Calculated values of mean nearest-neighbour distance and surface energy are given for 11 films that contain silicon. All calculations were carried out in the unnamed plane-wave code at the PBEsol level.

| crystal | crystal structure | film | mean nearest-neighbour distance (Å) | surface energy (J/m²) |
|---|---|---|---|---|
| TiReSi(10-10) | P-62m | 7.8 Å | 2.477 | 2.988 |
| Si3N4(0001) | P6_3/m | 7.3 Å | 1.680 | 2.899 |
| W2SiC(11-20) | P-6m2 | 10.4 Å | 2.216 | 2.871 |
| SiC(11-20) | R3m | 6.2 Å | 1.732 | 2.818 |
| MoSi2(110) | I4/mmm | 11.3 Å | 2.544 | 2.435 |
| ZrHfSi2(010) | P2_1/m | 7.5 Å | 2.532 | 2.080 |
| TiPdSi(110) | half-Heusler | 4.1 Å | 2.421 | 2.055 |
| NbW2SiGe5(010) | Cm | 9.3 Å | 2.593 | 2.037 |
| CoNiSiGe(010) | P2_1/m | 4.9 Å | 2.246 | 2.026 |
| NiPdSiGe(010) | P2_1/m | 5.1 Å | 2.286 | 1.544 |
| NiPt5SiGe3(010) | Amm2 | 6.9 Å | 2.400 | 1.366 |

For the crystals listed here, the mean nearest-neighbour distance and the surface energy appear to be unrelated. Averaged over the 3 crystals that contain nickel, the surface energy is 1.645 J/m². For the remaining crystals the mean is 2.523 J/m².